So we have 12 crystals that contain lead. For each, the table shows the volume per atom, Young's modulus, density and Debye temperature, calculated with SevenNet-l3i5. The code was SevenNet. We cannot tell from these calculations whether each crystal can actually be made. Some exist only on paper.

```
crystal        structure  volume per atom (Å³)  Young's modulus (GPa)  density (g/cm³)  elastic Debye temperature (K)
TaRuPb2O6          Fm-3m                  13.2                  186.3             9.96                          375.0
TaAlPb2O6         P4/mmm                  12.6                  240.7             9.48                          451.0
Fe2Sn3Pb            Fmm2                  20.1                   51.5             9.28                          175.1
PbGeO3               R3c                  11.8                  156.3             9.21                          372.6
HfSnPb4Sb2O13         Cm                  14.8                  169.8             8.43                          379.3
ScNbPb2O6           Amm2                  14.4                  100.4             7.45                          309.3
CdPbSe2             R-3m                  26.6                   56.1             7.44                          187.8
SiGeSnPbO8          Imm2                  11.1                  228.5             6.92                          533.3
PbSbAsO6           P-31c                  14.3                  117.7             6.47                          362.5
Sr3Cu2PbO6           P-1                  15.0                  114.8             6.38                          354.7
NbSi2Ge4Pb            Pm                  21.7                   50.7             6.18                          208.9
Mg3PbTe2Se2           Pm                  33.8                   16.3             4.26                          121.5
```

Which crystal has the highest Debye temperature? That's SiGeSnPbO8, at 533.3 K. The lowest belongs to Mg3PbTe2Se2, at 121.5 K. Put the Debye temperature next to the Young's modulus. Mostly, when one goes up, so does the other.

The trend isn't perfect. Compare HfSnPb4Sb2O13 with TaRuPb2O6. Debye temperature: 379.3 K and 375.0 K. Young's modulus: 169.8 GPa and 186.3 GPa. So HfSnPb4Sb2O13 has the higher Debye temperature, but its Young's modulus is lower. Now group them. Crystals that contain oxygen: 8 of them, mean Debye temperature 392.2 K. All the others: mean Debye temperature 173.3 K.